The table below lists the maximum shift of a host atom, defect formation energy and outward shift of the neighbours of 8 point defects in crystals that contain molybdenum, all calculated with PBE+D3(BJ) in GPAW.

| crystal | crystal structure | defect | max. shift of a host atom (Å) | defect formation energy (eV) | mean outward shift of neighbours (Å) |
|---|---|---|---|---|---|
| NbMoS4 | P-3m1 | Nb vacancy, cell of 35 atoms | 0.064 | 6.06 | -0.049 |
| TaMoSe2S2 | P-6m2 | Mo-on-Ta antisite, cell of 24 atoms | 0.032 | 0.55 | -0.030 |
| Mo2SeS3 | P3m1 | S vacancy (site 2 of 3), cell of 23 atoms | 0.036 | 3.45 | -0.029 |
| TaMoS4 | P-6m2 | Ta-on-Mo antisite, cell of 24 atoms | 0.029 | -0.56 | 0.028 |
| TaWMo2S8 | Pmm2 | Ta-on-Mo antisite (site 1 of 2), cell of 24 atoms | 0.030 | -0.46 | 0.028 |
| NbMo3S8 | P-6m2 | Mo vacancy (site 1 of 2), cell of 35 atoms | 0.109 | 6.90 | 0.059 |
| WMoSe2S2 | P3m1 | Se-on-W antisite (next to 6 S), cell of 36 atoms | 0.170 | 5.53 | 0.119 |
| WMoSe4 | P-6m2 | Se-on-Mo antisite, −1.2% biaxial strain in the (0001) plane, cell of 24 atoms | 0.465 | 5.34 | 0.184 |

Of the crystals in the table, the Se-on-Mo antisite in WMoSe4 has the largest maximum shift of a host atom, 0.465 Å, and the Ta-on-Mo antisite in TaMoS4 has the smallest, 0.029 Å. In most cases, the crystal with the higher defect formation energy also has the larger maximum shift of a host atom. A counterexample is found in the Nb vacancy in NbMoS4 and the Se-on-Mo antisite in WMoSe4: 6.06 eV against 5.34 eV in defect formation energy, so the Nb vacancy in NbMoS4 has the higher defect formation energy, but 0.064 Å against 0.465 Å in maximum shift of a host atom, so its maximum shift of a host atom is smaller. Split the table into the 3 crystals that contain tungsten and the rest. The mean maximum shift of a host atom is 0.222 Å in the first group and 0.054 Å in the second.

The defect energies are for neutral defects, with atoms exchanged with the pure elements.